The mean nearest-neighbour distance, density of states near the Fermi level and Fermi velocity of selected crystals of two elements, as calculated

What follows is a table of mean nearest-neighbour distance, density of states near the Fermi level and Fermi velocity for 10 crystals of two elements, computed with VASP 6.6.1 at the BEEF-vdW level.

| crystal | mean nearest-neighbour distance (Å) | DOS within 0.2 eV of the Fermi level (states/eV per atom) | mean Fermi velocity (×10⁵ m/s) |
|---|---|---|---|
| NbC (WC type) | 2.28 | 0.9 | 3.51 |
| MoC (WC type) | 2.20 | 0.2 | 5.49 |
| Pd3Pt (Cu3Au type) | 2.81 | 2.2 | 2.42 |
| SiTe2 (CdI2 type) | 2.74 | 0.5 | 5.13 |
| Nb2Ru (I4/mmm) | 2.78 | 1.0 | 3.85 |
| VCu2 (Immm) | 2.49 | 0.8 | 2.53 |
| Zr2N (CdI2 type) | 2.29 | 1.0 | 2.49 |
| RuMo2 (I4/mmm) | 2.69 | 1.3 | 3.84 |
| TiTa (P4/nmm) | 2.84 | 1.9 | 3.22 |
| Se2C (CdI2 type) | 2.28 | 0.6 | 5.70 |

As a rule, though not without exceptions, the crystals whose density of states near the Fermi level is higher are also those whose mean nearest-neighbour distance is larger. An example that runs the other way is NbC, whose density of states near the Fermi level of 0.9 states/eV per atom is higher than the 0.5 states/eV per atom of SiTe2, while its mean nearest-neighbour distance, 2.28 Å, is smaller than the 2.74 Å found for SiTe2.